Computed formation energy and minimum direct gap for a set of crystals that contain gallium

Calculations with PBE, carried out in VASP, gave the formation energy and minimum direct gap of 19 crystals that contain gallium shown in the table.

| crystal | formation energy (eV/atom) | minimum direct gap (eV) |
|---|---|---|
| BaLiGaF6 (P312) | −3.160 | 6.20 |
| La2ScGaO6 (P-6m2) | −3.048 | 3.14 |
| LaGa3B4O12 (R32) | −2.369 | 4.38 |
| YGa2BiO6 (R3) | −2.067 | 3.17 |
| GaIn3Cd2O8 (R-3m) | −1.488 | 0.97 |
| GaAl3N4 (P3m1) | −1.170 | 3.18 |
| Sc4GaIn2N7 (Imm2) | −0.948 | 1.14 |
| Al2GaInN4 (P-4m2) | −0.744 | 1.62 |
| Al2GaP3 (I-4m2) | −0.559 | 1.83 |
| Al2GaInN4 (Pmm2) | −0.541 | 1.20 |
| Al4Ga4As3P5 (Cm) | −0.475 | 1.31 |
| Al4Ga4P7N (Cm) | −0.468 | 0.28 |
| Al3Ga2As3P2 (R3m) | −0.465 | 1.02 |
| Al4GaAs5 (I-4) | −0.459 | 1.44 |
| Ga3AsP2 (Imm2) | −0.392 | 1.05 |
| Ga2InAsP2 (Imm2) | −0.316 | 0.47 |
| ScGa2BP4 (Pm) | −0.298 | 0.91 |
| Al3Ga2Sb5 (Cm) | −0.162 | 0.58 |
| Al6GaBSb8 (P-42m) | −0.046 | 0.54 |

The minimum direct gap ranged from 0.28 eV for Al4Ga4P7N to 6.20 eV for BaLiGaF6. In most cases, a larger minimum direct gap was accompanied by a lower formation energy.

An exception was Al4GaAs5, whose minimum direct gap of 1.44 eV exceeded the 0.97 eV of GaIn3Cd2O8, while its formation energy of −0.459 eV/atom was higher than the −1.488 eV/atom of GaIn3Cd2O8. ScGa2BP4 and Al4Ga4P7N were also an exception: ScGa2BP4 had the larger minimum direct gap (0.91 eV against 0.28 eV), yet its formation energy was higher than that of Al4Ga4P7N (−0.298 eV/atom against −0.468 eV/atom). A similar minimum direct gap did not imply a similar formation energy: La2ScGaO6 (3.14 eV) and GaAl3N4 (3.18 eV) had values of formation energy of −3.048 eV/atom and −1.170 eV/atom, respectively. The mean minimum direct gap was 2.92 eV among the 4 crystals that contain oxygen and 1.52 eV among those that did not.